# Calculated minimum direct gap and effective electron mass for crystals that contain barium

The 12 crystals that contain barium in the table below are compared by their minimum direct gap and effective electron mass. Every entry is a calculated value, obtained with LDA as implemented in FLEUR MaX-R8.1. The crystal structures used here had previously been relaxed with PBEsol.

| crystal | structure | minimum direct gap (eV) | electron mass (mₑ) |
|---|---|---|---|
| BaCl2 | Pnma | 4.8 | 0.686 |
| BaHgF4 | R-3m | 2.3 | 0.557 |
| BaSb2O6 | P-31m | 3.1 | 0.419 |
| Ba3Te2Se | P-6m2 | 2.0 | 0.523 |
| BaSrTiSnO6 | Pmmm | 2.9 | 0.399 |
| BaSrF4 | P4/mmm | 6.5 | 0.534 |
| Ba2TiSnO6 | Fm-3m | 3.0 | 0.475 |
| BaLiBi | P-6m2 | 0.3 | 0.064 |
| BaCdAsF | P4/nmm | 0.8 | 0.241 |
| Ba2TiPbO6 | Fm-3m | 1.6 | 0.368 |
| BaLiBi | P6_3/mmc | 0.6 | 0.314 |
| BaCdF4 | R-3m | 4.2 | 0.521 |

Among these crystals, BaSrF4 has the largest minimum direct gap, at 6.5 eV, and BaLiBi (P-6m2) the smallest, at 0.3 eV. As a rule, though not without exceptions, the effective electron mass rises with the minimum direct gap. The trend fails for BaSb2O6 against BaHgF4: BaSb2O6 leads in minimum direct gap (3.1 eV against 2.3 eV), but its effective electron mass is smaller (0.419 mₑ against 0.557 mₑ).